Change in volume per atom and distance to the site's neighbours across point defects in crystals that contain carbon

The table below lists change in volume per atom and distance to the site's neighbours for 10 point defects in crystals that contain carbon. These are calculated values, obtained with r2SCAN using VASP.

```json
[
  {"crystal": "Nb2WSi3C6", "crystal structure": "P3m1", "defect": "Sn-doped, cell of 48 atoms", "change in volume (%)": 4.263, "mean distance to neighbours (Å)": 2.35},
  {"crystal": "TaSi4C5", "crystal structure": "P3m1", "defect": "As-doped, cell of 40 atoms", "change in volume (%)": 2.937, "mean distance to neighbours (Å)": 2.30},
  {"crystal": "Ti3GeC2", "crystal structure": "P6_3/mmc", "defect": "25% B", "change in volume (%)": 2.249, "mean distance to neighbours (Å)": 2.20},
  {"crystal": "Ti5C2N3", "crystal structure": "C2/m", "defect": "W-doped, cell of 30 atoms", "change in volume (%)": 0.148, "mean distance to neighbours (Å)": 2.16},
  {"crystal": "SiC", "crystal structure": "P6_3mc", "defect": "6.25% Ag", "change in volume (%)": 2.572, "mean distance to neighbours (Å)": 2.14},
  {"crystal": "Ti5Al2C3", "crystal structure": "R-3m", "defect": "16.7% N", "change in volume (%)": -0.928, "mean distance to neighbours (Å)": 2.12},
  {"crystal": "Hf2Si3C5", "crystal structure": "R3m", "defect": "Ta-doped, cell of 30 atoms", "change in volume (%)": -0.862, "mean distance to neighbours (Å)": 2.05},
  {"crystal": "Si7GeC6", "crystal structure": "Cm", "defect": "14.3% Al", "change in volume (%)": 2.077, "mean distance to neighbours (Å)": 2.04},
  {"crystal": "HfSiC2", "crystal structure": "P6_3mc", "defect": "25% N", "change in volume (%)": -2.725, "mean distance to neighbours (Å)": 2.02},
  {"crystal": "ZrNb3Si2C6", "crystal structure": "P3m1", "defect": "16.7% N", "change in volume (%)": -1.764, "mean distance to neighbours (Å)": 1.78}
]
```

- Sn-doped Nb2WSi3C6 has the largest distance to the site's neighbours, at 2.35 Å, while ZrNb3Si2C6 with 16.7% N has the smallest, at 1.78 Å.
- The distance to the site's neighbours and the change in volume per atom broadly move together here. A larger distance to the site's neighbours usually means a larger change in volume per atom, though not in every case.
- Ti5Al2C3 with 16.7% N and Si7GeC6 with 14.3% Al are a case where the trend breaks. Although Ti5Al2C3 with 16.7% N has the larger distance to the site's neighbours, at 2.12 Å versus 2.04 Å, its change in volume per atom is smaller, at -0.928 % versus 2.077 %.
- A similar distance to the site's neighbours does not mean a similar change in volume per atom. Si7GeC6 with 14.3% Al has 2.04 Å and HfSiC2 with 25% N has 2.02 Å, yet the changes in volume per atom are 2.077 % and -2.725 %.